# Maximum atomic spin moment and gap between filled and empty levels of point defects in crystals that contain lithium

Listed here are 6 point defects in crystals that contain lithium together with their maximum atomic spin moment and gap between filled and empty levels, each value having been calculated at the PBEsol0 level in VASP 6.6.1. All calculations start from geometries that had been relaxed with PBE.

```
crystal,crystal structure,defect,max. spin moment of an atom (μB),gap between filled and empty levels (eV)
LiMgVO4,Cmcm,"P-doped, cell of 28 atoms",0.39,0.0
KNaLi2Se2,P4mm,"Sb-doped, cell of 24 atoms",0.34,0.0
Li3Bi,Fm-3m,"Bi vacancy, cell of 31 atoms",0.02,0.3
Li4SeS,R-3m,"N-doped, cell of 24 atoms",0.55,1.6
LiScBi2O7,C2,14.3% N,0.83,1.9
LiH,rock salt,"Co-doped, cell of 54 atoms",1.72,2.9
```

As a rule, those crystals whose maximum atomic spin moment is larger also have a gap between filled and empty levels that is larger. Not every pair follows the trend. P-doped LiMgVO4, whose maximum atomic spin moment is larger than that of the Bi vacancy in Li3Bi (0.39 μB versus 0.02 μB), has a gap between filled and empty levels of 0.0 eV, which is smaller than the 0.3 eV found for the Bi vacancy in Li3Bi.